Calculated values of the density and mean nearest-neighbour distance are reported here for 11 crystals that contain carbon. All calculations were carried out in MACE 0.3.16 at the MACE-MPA-0 level.

| crystal | density (g/cm³) | mean nearest-neighbour distance (Å) |
|---|---|---|
| VSiC2 (P3m1) | 3.868 | 1.908 |
| VFeC (P3m1) | 6.601 | 1.921 |
| Al3InC3 (P-6m2) | 4.026 | 2.020 |
| VWCN (R3m) | 11.415 | 2.064 |
| Nb3AlCN3 (Pmm2) | 6.979 | 2.145 |
| Si11C (C2) | 2.402 | 2.192 |
| W3C (Pnma) | 17.794 | 2.213 |
| Hf4NbC5 (I4/mmm) | 11.690 | 2.290 |
| Si8Ge5C (R3m) | 3.555 | 2.307 |
| HfTaWC (P-6m2) | 15.250 | 2.374 |
| KIn2SbC (P4mm) | 4.564 | 2.602 |

The mean nearest-neighbour distance does not follow the density in any clear way here. Of all entries, KIn2SbC has the largest mean nearest-neighbour distance, at 2.602 Å, while VSiC2 has the smallest, at 1.908 Å.